For 10 crystals of space group I4/mmm, the table gives the elastic constant C12 and mean nearest-neighbour distance as calculated with MACE-MPA-0 in MACE 0.3.16.

| crystal | C12 (GPa) | mean nearest-neighbour distance (Å) |
|---|---|---|
| TaV4C5 | 258.2 | 2.0490 |
| TiNb2N3 | 287.6 | 2.1165 |
| Hf2MoN3 | 265.8 | 2.2033 |
| Ba3Sc2O6 | 89.5 | 2.2340 |
| MnNi4Cu3 | 59.8 | 2.5420 |
| NiCu2Ru | 178.2 | 2.5698 |
| Fe2Ni3Pt2 | 86.9 | 2.5703 |
| TaAs2 | 160.9 | 2.7687 |
| Al4Ga | 60.6 | 2.8526 |
| Sr4Bi2O | 20.8 | 2.8970 |

The highest elastic constant C12 belongs to TiNb2N3, with 287.6 GPa. At the other end, the elastic constant C12 of Sr4Bi2O is lowest, with 20.8 GPa. A larger mean nearest-neighbour distance largely goes together with a lower elastic constant C12, though not for every pair of crystals. TaAs2 departs from this trend: its mean nearest-neighbour distance is larger than that of MnNi4Cu3 (2.7687 Å against 2.5420 Å), yet its elastic constant C12 is higher (160.9 GPa against 59.8 GPa). The comparison of NiCu2Ru with Ba3Sc2O6 yields another exception. Here NiCu2Ru shows the larger mean nearest-neighbour distance, 2.5698 Å against 2.2340 Å, and nonetheless its elastic constant C12 is higher, 178.2 GPa against 89.5 GPa. MnNi4Cu3 and NiCu2Ru have nearly the same mean nearest-neighbour distance (2.5420 Å and 2.5698 Å), but their elastic constant C12 differs clearly (59.8 GPa against 178.2 GPa).